The volume per atom, density and formation energy shown for these 10 crystals that contain copper are calculated values, obtained with MACE-MPA-0 in MACE.

```
crystal             volume per atom (Å³)  density (g/cm³)  formation energy (eV/atom)
Ta3Co2Cu (P4/mmm)                 14.466            13.86                       -0.03
TaCu (C2/m)                       15.330            13.24                        0.24
NiCuPtMo9 (P4mm)                  14.922            10.95                        0.06
Al3Cu3Pt2 (P-6m2)                 15.001             9.16                       -0.49
CoCu (Pmm2)                       11.434             8.89                        0.14
YFeCu (Imma)                      16.630             6.93                       -0.05
CuGe4Te2Se3 (I4mm)                23.827             5.90                       -0.11
BeCu3O4 (Cm)                      10.179             5.38                       -1.07
CuInS2 (I-42d)                    21.930             4.59                       -0.49
Cu4SnP10 (R3m)                    18.153             4.16                       -0.14
```

Sorting the table by density reveals a broad trend: crystals with a higher density mostly have a higher formation energy too. One pair that goes against it is Al3Cu3Pt2 and CuGe4Te2Se3. Although Al3Cu3Pt2 has the higher density, 9.16 g/cm³ compared with 5.90 g/cm³, its formation energy of -0.49 eV/atom is lower than the -0.11 eV/atom of CuGe4Te2Se3.

Ta3Co2Cu and CoCu break the pattern as well. At 13.86 g/cm³, Ta3Co2Cu has the higher density of the two, compared with 8.89 g/cm³ for CoCu, and its formation energy is nevertheless lower, at -0.03 eV/atom against 0.14 eV/atom. BeCu3O4 has the lowest formation energy in the set, -1.07 eV/atom, while that of TaCu is the highest, at 0.24 eV/atom.